Calculated minimum direct gaps of crystals that contain oxygen

The table lists 11 crystals that contain oxygen with their minimum direct gaps, calculated with GLLB-SC in GPAW. The crystal structures had been relaxed beforehand with PBEsol. The column of mean atomic mass was obtained from the formula alone.

| crystal | structure | mean atomic mass (u) | minimum direct gap (eV) |
|---|---|---|---|
| HfTi3O8 | I-42m | 37.51 | 4.62 |
| SnO2 | C2/c | 50.24 | 3.40 |
| Sc2AlGaO6 | R3 | 28.26 | 7.76 |
| AlPO4 | P-42_1m | 20.33 | 6.60 |
| HfSn3O8 | P2/m | 55.22 | 3.84 |
| SrTi2PbO6 | P4mm | 48.65 | 4.04 |
| Zr2HfGeO8 | I-4 | 46.80 | 7.31 |
| ZrAl2PbO6 | Imm2 | 44.84 | 4.93 |
| ScBiO3 | P6_3/mmc | 60.39 | 3.68 |
| WO3 | P-42_1m | 57.96 | 2.79 |
| GeO2 | I4_1/amd | 34.88 | 5.04 |

- A higher mean atomic mass tends to go with a smaller minimum direct gap, though not in every case.
- An exception is Zr2HfGeO8: its mean atomic mass is higher than that of HfTi3O8 (46.80 u against 37.51 u), yet its minimum direct gap is larger (7.31 eV against 4.62 eV).
- Averaged over the 3 crystals that contain aluminium, the minimum direct gap is 6.43 eV. Over the remaining crystals it is 4.34 eV.